For 14 crystals that contain cobalt, the table gives the volume per atom, net spin moment per atom and formation energy calculated with PBE in VASP 6.6.1. Unlike the other columns, the mean atomic mass comes directly from the formula.

| crystal | structure | mean atomic mass (u) | volume per atom (Å³) | net moment per atom (μB) | formation energy (eV/atom) |
|---|---|---|---|---|---|
| Co15Au4Sb | P4/mmm | 90 | 12.8 | 1.204 | 0.160 |
| Co10NiPd | P3m1 | 63 | 11.3 | 1.459 | 0.037 |
| Rb2CoBi2 | Cmcm | 130 | 37.8 | 0.239 | -0.069 |
| Y5Co15C4 | P4/mmm | 57 | 12.3 | 0.153 | -0.116 |
| Ga2FeCo2 | Pmma | 63 | 13.2 | 0.824 | -0.133 |
| MnCoGe | Pnma | 62 | 13.0 | 1.248 | -0.185 |
| SrCo9Ge4 | I4/mcm | 65 | 13.3 | 0.517 | -0.188 |
| AlCo4Si4 | P4/mmm | 42 | 11.7 | 0.031 | -0.242 |
| La3Ga4Co4 | Immm | 85 | 19.2 | 0.352 | -0.291 |
| MgCo4Ni2Si6 | Cmmm | 42 | 12.0 | 0.054 | -0.453 |
| Zr5CoSb9 | P4/n | 107 | 23.2 | 0.000 | -0.529 |
| Co7NiP4 | Pm | 50 | 10.7 | 0.000 | -0.545 |
| Sc2Al9Co3 | Cmcm | 36 | 14.9 | 0.000 | -0.562 |
| Ta5Co4P4 | I4/m | 97 | 13.3 | 0.000 | -0.773 |

The table shows a tendency for a larger net spin moment per atom to go along with a higher formation energy. Against the tendency, MnCoGe has a larger net spin moment per atom than Rb2CoBi2 (1.248 μB against 0.239 μB) and still a formation energy that is lower, -0.185 eV/atom against -0.069 eV/atom. Similarly, the net spin moment per atom of SrCo9Ge4 (0.517 μB) is larger than that of Y5Co15C4 (0.153 μB), and yet the formation energy of SrCo9Ge4, -0.188 eV/atom, is lower than the -0.116 eV/atom of Y5Co15C4.